# Point defects in crystals that contain hafnium: maximum shift of a host atom, defect formation energy and outward shift of the neighbours

Here is what I got for 9 point defects in crystals that contain hafnium. The table lists their maximum shift of a host atom, defect formation energy and outward shift of the neighbours, all calculated with PET-OMAD-S in UPET.

```
crystal     crystal structure                                                                       defect  max. shift of a host atom (Å)  defect formation energy (eV)  mean outward shift of neighbours (Å)
Zr2HfTiSi4                 Pm                                                 Hf vacancy, cell of 31 atoms                          0.132                          3.50                                -0.079
HfWO4                  P4/mmm                                           W-on-Hf antisite, cell of 24 atoms                          0.042                          5.71                                -0.041
ZrHfTiN3                 Imm2                                          Ti-on-Hf antisite, cell of 30 atoms                          0.064                          0.14                                -0.020
HfGe2                    Cmcm                                          Ge-on-Hf antisite, cell of 30 atoms                          0.107                          4.21                                 0.007
ZrHf                  WC type  Zr-on-Hf antisite, +3% biaxial strain in the (0001) plane, cell of 36 atoms                          0.012                         -0.05                                 0.012
ZrHfMoN3                 P3m1                                   Zr vacancy (site 1 of 2), cell of 47 atoms                          0.066                          3.01                                 0.040
HfReSi                  P-62m                                          Hf-on-Re antisite, cell of 27 atoms                          0.074                          1.26                                 0.051
ZrHf7C8                P4/mmm                                    C vacancy (site 3 of 4), cell of 31 atoms                          0.085                          1.57                                 0.075
Hf2TiC3                 P-3m1                                                 Ti vacancy, cell of 23 atoms                          0.081                          9.38                                 0.078
```

As far as I can tell, the outward shift of the neighbours doesn't follow the maximum shift of a host atom here, in either direction. The Ti vacancy in Hf2TiC3 has the largest outward shift of the neighbours in the table at 0.078 Å, and the Hf vacancy in Zr2HfTiSi4 has the smallest outward shift of the neighbours at -0.079 Å.

All defects here are neutral, with energies given for atoms exchanged with the pure elements.